The table below lists the maximum shift of a host atom, outward shift of the neighbours and defect formation energy of 12 point defects in crystals that contain antimony. All values were calculated with PET-OMat-S+D3(BJ) in UPET.

| crystal | crystal structure | defect | max. shift of a host atom (Å) | mean outward shift of neighbours (Å) | defect formation energy (eV) |
|---|---|---|---|---|---|
| AlInSbP | R3m | P vacancy, cell of 27 atoms | 0.544 | −0.28 | 2.5 |
| ScSb3Te2Se4 | R3m | Se vacancy (next to 3 Sb and 3 Sc), cell of 29 atoms | 0.302 | 0.01 | 2.5 |
| In5Sb3As2 | R3m | In vacancy (site 5 of 5), cell of 29 atoms | 2.337 | −0.66 | 2.1 |
| AlGa3Sb4 | Pmm2 | Ga vacancy (site 1 of 2), cell of 31 atoms | 0.397 | −0.39 | 1.9 |
| Sb4Te3Se2S | – | Sb vacancy (next to 2 S, 3 Se and 1 Te), sheet, cell of 19 atoms | 0.395 | 0.00 | 1.8 |
| SbSI | Pnma | S vacancy, cell of 23 atoms | 0.464 | −0.15 | 1.7 |
| Sb6Te8Se | Cm | Te vacancy (site 5 of 8), cell of 29 atoms | 0.178 | −0.10 | 1.4 |
| BiSb3Te5Se | Cm | Te vacancy (site 3 of 5), cell of 29 atoms | 0.142 | −0.09 | 1.4 |
| Sb6Te8S | C2/m | Sb vacancy (next to 2 S and 4 Te), cell of 29 atoms | 0.342 | 0.07 | 1.2 |
| Sb2Te3 | R-3m | Sb-on-Te antisite (6-fold site), +2% biaxial strain in the (0001) plane, cell of 35 atoms | 0.060 | −0.06 | 1.0 |
| Bi2Sb2Te5Se | Pm | Te-on-Sb antisite (next to 1 Se and 5 Te), cell of 30 atoms | 0.106 | 0.00 | 0.8 |
| Sb2TeSe2 | R3m | Sb-on-Te antisite, +2% biaxial strain in the (0001) plane, cell of 35 atoms | 0.110 | −0.11 | 0.5 |

In most cases, a higher defect formation energy goes together with a larger maximum shift of a host atom. Comparing the Se vacancy in ScSb3Te2Se4 with the S vacancy in SbSI shows an exception. The defect formation energy of the Se vacancy in ScSb3Te2Se4 is higher (2.5 eV against 1.7 eV), while its maximum shift of a host atom is smaller (0.302 Å against 0.464 Å). Taking the 8 crystals that contain tellurium as one group, their mean defect formation energy is 1.3 eV. The remaining crystals have a mean of 2.0 eV.